## Notes on carbon-doped crystals that contain nitrogen: maximum gap near the Fermi level and substitution energy

Calculations with PBEsol in SIESTA 5.4.2 give the maximum gap near the Fermi level and substitution energy of 7 carbon-doped crystals that contain nitrogen. The table collects the results.

```
crystal,crystal structure,defect,max. gap near the Fermi level (eV),substitution energy (eV)
HfGe2N4,Cc,"C-doped, cell of 28 atoms",1.0,2.84
Li4NF,I4_1/a,"C-doped, cell of 48 atoms",1.2,4.59
BN,Cmc2_1,"C-doped, +1% biaxial strain in the (11-20) plane, cell of 32 atoms",4.5,5.15
Sc2InN3,Immm,"C-doped, +2.4% biaxial strain in the (001) plane, cell of 30 atoms",0.9,4.02
Si2GeN4,Pm,"C-doped, cell of 28 atoms",2.7,3.62
Ga4As2PN,I-4,"C-doped, cell of 32 atoms",0.5,2.45
GaAlN2,P-4m2,"C-doped, cell of 32 atoms",2.5,4.77
```

Of all entries, C-doped BN has the highest substitution energy (5.15 eV). At the other end stands C-doped Ga4As2PN, with 2.45 eV. On the whole, the maximum gap near the Fermi level is larger where the substitution energy is higher. This is a tendency, not a law. Compare C-doped Li4NF and C-doped Si2GeN4. The substitution energy of C-doped Li4NF is higher, at 4.59 eV against 3.62 eV. Yet its maximum gap near the Fermi level is smaller: 1.2 eV against 2.7 eV.

The defect energies are for neutral defects. Atoms are taken to be exchanged with the pure elements.